For 11 crystals that contain carbon we computed the densities with PET-OMAD-S in UPET 0.3.1, and the results are collected in the table. Unlike the other columns, the mean atomic mass needs no calculation. It follows from the formula.

```
crystal    structure  mean atomic mass (u)  density (g/cm³)
SiSnPbC           Pm                 91.50            6.835
Ta4NbC5         C2/m                 87.68           13.281
Hf2TiMoC4       C2/m                 68.61           10.319
Si2SnPbC2       Imm2                 67.68            6.588
Ge3C          P2_1/m                 57.48            5.542
HfTi2C3       I4/mmm                 51.71            7.954
Ti4WC5          R-3m                 43.54            7.277
Ti2C           Fd-3m                 35.91            4.580
Si3GeC4          R3m                 25.62            3.765
MgAl2C2        P-3m1                 20.46            2.994
RbBC7           Amm2                 20.04            2.422
```

A higher density is usually found in the crystals with a higher mean atomic mass, although not in every case. Compare SiSnPbC with Hf2TiMoC4. Although SiSnPbC has a higher mean atomic mass (91.50 u versus 68.61 u), its density is lower (6.835 g/cm³ versus 10.319 g/cm³). The atoms of SiSnPbC occupy 22.231 Å³ each on average, against 11.040 Å³ for Hf2TiMoC4. That extra room is enough to make SiSnPbC less dense, despite its heavier atoms. The density spans the range from 2.422 g/cm³ for RbBC7 to 13.281 g/cm³ for Ta4NbC5.